We calculated density, elastic constant C11 and volume per atom for 16 crystals of space group P3m1 with PET-OMat-S in UPET 0.3.1, and the results are collected in the table below.

| crystal | density (g/cm³) | C11 (GPa) | volume per atom (Å³) |
|---|---|---|---|
| In2SbP | 5.057 | 73 | 31.4 |
| CdSn2Te2Se | 6.291 | 49 | 30.1 |
| ZnPbS2 | 5.165 | 66 | 27.1 |
| AlGa2In3As6 | 4.986 | 93 | 26.7 |
| Si3Ge4Pb | 4.947 | 96 | 24.4 |
| K3NaAg8 | 5.741 | 54 | 24.2 |
| Zn4Hg4SeS7 | 5.935 | 80 | 23.9 |
| NiPd2RuSi2 | 8.792 | 211 | 13.5 |
| Co3NiCu8Ag4 | 9.235 | 208 | 13.2 |
| TaWN | 16.340 | 298 | 12.8 |
| TiMoN | 7.103 | 412 | 12.3 |
| Mg4TiSiO8 | 3.175 | 144 | 11.2 |
| TaSi5C6 | 4.897 | 416 | 11.1 |
| Ti2MoCN2 | 6.442 | 452 | 10.0 |
| Ga2B3SbN6 | 5.531 | 318 | 9.4 |
| B4PN3 | 3.357 | 320 | 7.2 |

The highest elastic constant C11 in the table belongs to Ti2MoCN2, at 452 GPa, and the lowest to CdSn2Te2Se, at 49 GPa. Sorting by volume per atom mostly sorts by elastic constant C11 in reverse: crystals with a larger volume per atom generally show a lower elastic constant C11. In2SbP and K3NaAg8 are a case where it does not hold. In2SbP has 31.4 Å³ for volume per atom and K3NaAg8 has 24.2 Å³, yet the elastic constant C11 of In2SbP is higher, at 73 GPa against 54 GPa. Likewise, Si3Ge4Pb has a larger volume per atom than Zn4Hg4SeS7 (24.4 Å³ against 23.9 Å³), but an elastic constant C11 that is higher (96 GPa against 80 GPa).